The density, mean nearest-neighbour distance and formation energy below were calculated for 17 crystals of space group P3m1 with PW91, using SIESTA.

| crystal | density (g/cm³) | mean nearest-neighbour distance (Å) | formation energy (eV/atom) |
|---|---|---|---|
| Al2GaN3 | 4.1 | 1.923 | -1.281 |
| GaInN2 | 6.3 | 2.028 | -0.264 |
| AlGaPN | 3.6 | 2.058 | -0.485 |
| MgSnN2 | 4.8 | 2.084 | -0.377 |
| Sc2Al3GaN6 | 4.6 | 2.116 | -1.465 |
| HfRuN | 11.9 | 2.168 | -0.640 |
| HfWN | 15.0 | 2.181 | -0.810 |
| CsRbZrF6 | 4.2 | 2.247 | -3.717 |
| Si7Ge5 | 3.5 | 2.415 | 0.042 |
| Al4Ni3Cu2Pt | 7.1 | 2.415 | -0.449 |
| Al3NiCu | 4.7 | 2.450 | -0.435 |
| SiSn | 4.3 | 2.552 | 0.131 |
| CdHgTeS | 6.2 | 2.652 | -0.361 |
| Cd3TeSeS | 5.2 | 2.656 | -0.546 |
| ScGaSb2 | 4.5 | 2.762 | -0.287 |
| SiGe2Pb3 | 6.6 | 2.773 | 0.309 |
| MgCd2Te3 | 5.0 | 2.831 | -0.537 |

Of all entries, HfWN has the highest density (15.0 g/cm³) and Si7Ge5 the lowest (3.5 g/cm³). Density and mean nearest-neighbour distance are not clearly related in these data.